Mean nearest-neighbour distance and density of crystals of three elements

Calculated values of mean nearest-neighbour distance and density are reported here for 18 crystals of three elements. They were obtained with UPET 0.3.1 at the PET-MAD-S 1.6+D3(BJ) level. Unlike the other columns, the mean atomic mass is obtained from the formula alone and not from the calculations.

```
crystal,mean nearest-neighbour distance (Å),mean atomic mass (u),density (g/cm³)
AlB5N6 (Amm2),1.469,14,2.211
Si2GeN4 (Cc),1.744,26,4.385
HfMoO5 (Pm),1.878,51,6.308
AlBAs2 (R3m),2.177,47,4.324
TiSnS4 (I-4),2.293,49,3.180
Ga2HgS4 (I-42m),2.330,67,5.032
LiCuBr2 (P-4m2),2.482,58,4.289
TaNbP2 (Cm),2.517,84,8.961
CdHgS2 (P3m1),2.541,94,6.174
W2TeSe3 (P-3m1),2.565,122,9.279
Sb4Se3S3 (P2_1/m),2.568,82,5.200
ScInSe3 (P3m1),2.593,79,4.946
Si2Ge3Sn7 (P3m1),2.594,92,5.242
Sn3Se5S (R3),2.654,87,5.652
PTeI (P3m1),2.786,95,5.335
BiSbBr6 (C2),2.826,101,4.912
CsPbCl3 (cubic perovskite),3.055,89,4.125
Bi3SbTe6 (R3m),3.072,151,7.300
```

The mean nearest-neighbour distance ranges from 1.469 Å for AlB5N6 to 3.072 Å for Bi3SbTe6. Crystals with a higher mean atomic mass generally also have a larger mean nearest-neighbour distance, although the trend is not without exceptions. W2TeSe3 and CsPbCl3 depart from this trend: W2TeSe3 has the higher mean atomic mass (122 u against 89 u), yet its mean nearest-neighbour distance is smaller (2.565 Å against 3.055 Å). Another such case involves CdHgS2 and ScInSe3. Here CdHgS2 has the higher mean atomic mass (94 u versus 79 u), whereas its mean nearest-neighbour distance (2.541 Å) is smaller than that of ScInSe3 (2.593 Å).